We report here the change in volume per atom and distance to the site's neighbours of 11 iodine-doped crystals, as calculated at the PET-OMat-S level in UPET.

| crystal | crystal structure | defect | change in volume (%) | mean distance to neighbours (Å) |
|---|---|---|---|---|
| TlCl | rock salt | I-doped, cell of 32 atoms | 2.0 | 3.4242 |
| ThS2 | Pnma | I-doped, cell of 24 atoms | 4.1 | 3.3088 |
| Sr4Se3S | R-3m | I-doped, cell of 32 atoms | 1.9 | 3.2911 |
| TeSe | C2 | I-doped, cell of 36 atoms | 0.4 | 3.1293 |
| Cd4TeSe3 | P3m1 | I-doped, +2.4% biaxial strain in the (0001) plane, cell of 32 atoms | 1.4 | 3.0926 |
| Cd2TeSe | R3m | I-doped, −1.2% biaxial strain in the (0001) plane, cell of 28 atoms | 1.0 | 3.0570 |
| ZnAg2SiTe4 | I-4 | I-doped, cell of 40 atoms | 1.1 | 3.0498 |
| MgZnTe2 | P-4m2 | I-doped, cell of 32 atoms | 1.5 | 3.0362 |
| Mg2Cd2SeS3 | Cmmm | I-doped, −1% biaxial strain in the (010) plane, cell of 32 atoms | 1.5 | 2.9427 |
| Mg2SeS | P-4m2 | I-doped, cell of 32 atoms | 2.0 | 2.9019 |
| NaCrSe2 | R-3m | I-doped, cell of 28 atoms | 2.5 | 2.8533 |

I-doped TlCl shows the largest distance to the site's neighbours (3.4242 Å) and I-doped NaCrSe2 the smallest (2.8533 Å). The data show no consistent trend linking the change in volume per atom to the distance to the site's neighbours.

With distances to the site's neighbours of 3.3088 Å and 3.2911 Å, I-doped ThS2 and I-doped Sr4Se3S are nearly matched, but the change in volume per atom of I-doped ThS2 is 4.1 % and that of I-doped Sr4Se3S is 1.9 %. Separating the table into the 3 crystals that contain magnesium and the others gives mean distances to the site's neighbours of 2.9603 Å and 3.1508 Å respectively.